**Calculated surface energy and mean nearest-neighbour distance of films with (11-20) faces that contain cobalt**

Calculated values of surface energy and mean nearest-neighbour distance are given for 10 films with (11-20) faces that contain cobalt. All calculations were carried out in SevenNet at the SevenNet-l3i5 level.

| crystal | crystal structure | film | surface energy (J/m²) | mean nearest-neighbour distance (Å) |
|---|---|---|---|---|
| FeCoSi4(11-20) | R-3m | 5.7 Å | 1.8 | 2.28 |
| CoIrSi4(11-20) | R-3m | 3.9 Å | 1.3 | 2.28 |
| Co6Cu(11-20) | R-3m | 4.9 Å | 2.5 | 2.34 |
| CoNiCu4(11-20) | R-3m | 3.8 Å | 1.1 | 2.35 |
| CoSe(11-20) | NiAs type | 8.9 Å | 0.4 | 2.35 |
| CoNiPt(11-20) | P3m1 | 5.3 Å | 1.9 | 2.39 |
| CoCuPt(11-20) | P3m1 | 5.3 Å | 1.8 | 2.41 |
| Al4CoRu(11-20) | R-3m | 8.1 Å | 1.2 | 2.41 |
| MnCo(11-20) | WC type | 6.1 Å | 2.9 | 2.41 |
| Al4CoAg(11-20) | R-3m | 6.2 Å | 1.2 | 2.42 |

When the crystals are ordered by surface energy, the values of the mean nearest-neighbour distance show no clear trend.